Formation energy and band gap, calculated with PBEsol in GPAW, for 10 crystals that contain oxygen. Values are below. The mean atomic mass column comes from the formula, not from the calculations.

```
crystal     structure  formation energy (eV/atom)  band gap (eV)  mean atomic mass (u)
NaClO4           Cmcm                     -0.6492           5.73                 20.41
Mg2ZrTiO6       Fm-3m                     -2.5722           1.18                 28.37
ScNbO4             Pc                     -3.1660           2.66                 33.64
ScTaNbAlO8         Cm                     -3.0362           3.42                 39.48
LuPO4          P6_422                     -2.9644           5.36                 44.99
HfWH2O6           R-3                     -1.9946           2.08                 46.03
Sr2PdO3          Immm                     -2.1096           0.17                 54.94
AlSbSe2O2        Cmmm                     -0.9631           0.00                 56.45
BaSrZrHfO6       Pmmm                     -3.3745           3.37                 59.07
LuTaO4           C2/c                     -3.2653           3.89                 69.99
```

The band gap of NaClO4 is the largest here, 5.73 eV. That of AlSbSe2O2 is the smallest, 0.00 eV. In this table, formation energy does not track band gap in any visible way.

Expect the PBEsol band gaps to be smaller than measured ones, as they usually are.